For 8 films that contain carbon we calculated the mean nearest-neighbour distance and surface energy with SevenNet-l3i5 in SevenNet. The values are set out in the following table.

```
crystal        crystal structure    film  mean nearest-neighbour distance (Å)  surface energy (J/m²)
Ti3CN2(10-10)              P-3m1   7.8 Å                                1.982                    2.8
LiC6(10-10)               P6/mmm   7.5 Å                                1.493                    2.8
TiVC2(110)                P4/mmm   6.3 Å                                2.081                    1.8
Hf4CN(010)                  Cmmm  15.1 Å                                2.234                    1.2
Y2C(11-20)                  R-3m   5.3 Å                                2.317                    1.1
ZrSiC2(11-20)             P6_3mc   8.3 Å                                1.948                    0.7
Zr3C2(0001)                 R-3c  10.7 Å                                2.282                    0.7
Ca4TeCI2(010)               C2/m   8.3 Å                                2.697                    0.4
```

The mean nearest-neighbour distance hardly differs between Ti3CN2(10-10) and ZrSiC2(11-20) (1.982 Å, 1.948 Å), whereas the surface energy does (2.8 J/m², 0.7 J/m²). There is a general tendency for the surface energy to be lower where the mean nearest-neighbour distance is larger. This does not hold for every pair. Hf4CN(010) has the larger mean nearest-neighbour distance (2.234 Å against 1.948 Å for ZrSiC2(11-20)), yet its surface energy is higher: 1.2 J/m² against 0.7 J/m².